The table lists the calculated mean nearest-neighbour distance and density of 17 crystals of four elements, obtained with PBE in Quantum ESPRESSO 7.5. The mean atomic mass is not a calculated result but follows from the chemical formula.

| crystal | structure | mean nearest-neighbour distance (Å) | density (g/cm³) | mean atomic mass (u) |
|---|---|---|---|---|
| MnFeP2O6 | Cm | 1.66 | 2.87 | 26.9 |
| SiGeN2O | P2_1 | 1.71 | 3.64 | 28.9 |
| NaSc2CuO4 | C2/m | 1.99 | 3.86 | 30.1 |
| Al3GaAs2N2 | Cmm2 | 2.11 | 4.18 | 41.1 |
| ScAl2Ga3N6 | P3m1 | 1.95 | 4.58 | 32.7 |
| In5B2As3P4 | R3m | 2.38 | 4.78 | 67.5 |
| AlGa2InO6 | Cm | 1.90 | 5.48 | 37.7 |
| RbWP2F | P4/mmm | 2.52 | 5.69 | 70.1 |
| BaCoSeO | Cmcm | 2.31 | 5.81 | 72.8 |
| SrTi2PbO6 | P4/mmm | 2.13 | 6.54 | 48.7 |
| TiNbVN3 | Imm2 | 2.10 | 6.62 | 39.0 |
| V2CoRuSi2 | Pmn2_1 | 2.38 | 6.81 | 53.0 |
| Ba2LaIrO6 | R-3 | 2.19 | 7.24 | 70.2 |
| TiNb4C2N3 | R-3m | 2.20 | 7.48 | 48.6 |
| Sc2Cu3Ru3C2 | P-4m2 | 2.16 | 7.70 | 60.8 |
| Pb6Te3Se2S | C2/m | 3.11 | 7.85 | 151.3 |
| Zr2HfCN2 | Imm2 | 2.29 | 9.02 | 66.8 |

The largest mean nearest-neighbour distance, 3.11 Å, belongs to Pb6Te3Se2S, the smallest, 1.66 Å, to MnFeP2O6. The mean nearest-neighbour distance broadly follows the mean atomic mass: crystals whose mean atomic mass is higher mostly have a larger mean nearest-neighbour distance. The tendency does not hold for Ba2LaIrO6 and V2CoRuSi2: the mean atomic mass of Ba2LaIrO6 is higher (70.2 u against 53.0 u), while its mean nearest-neighbour distance is smaller (2.19 Å against 2.38 Å).